The table below lists the density and volume per atom of 9 crystals of space group P-3m1 that contain arsenic, as calculated with PBE in VASP. The mean atomic mass in the table is not a calculated result but follows from the chemical formula.

| crystal | density (g/cm³) | mean atomic mass (u) | volume per atom (Å³) |
|---|---|---|---|
| Cs2ZnAs2 | 3.62 | 96.2 | 44.1 |
| Al2BAs2 | 4.38 | 42.9 | 16.3 |
| As3Se2 | 4.87 | 76.5 | 26.1 |
| Ga2As5 | 4.87 | 73.4 | 25.0 |
| Ga2BAs3 | 4.92 | 62.5 | 21.1 |
| As2I3 | 5.01 | 106.1 | 35.1 |
| B3As2 | 5.08 | 36.5 | 11.9 |
| As2CO3 | 5.51 | 35.0 | 10.5 |
| AlIn2Sb2As | 6.31 | 95.8 | 25.2 |

In general, the volume per atom is larger where the mean atomic mass is higher. Compare As2I3 and Cs2ZnAs2: the mean atomic mass is higher for As2I3 (106.1 u against 96.2 u), whereas the volume per atom of As2I3 is smaller (35.1 Å³ against 44.1 Å³). This does not follow the tendency. The volumes per atom range from 10.5 Å³ for As2CO3 to 44.1 Å³ for Cs2ZnAs2.

The densities from PBE tend to be slightly too low, since the volumes it gives are usually slightly larger than measured.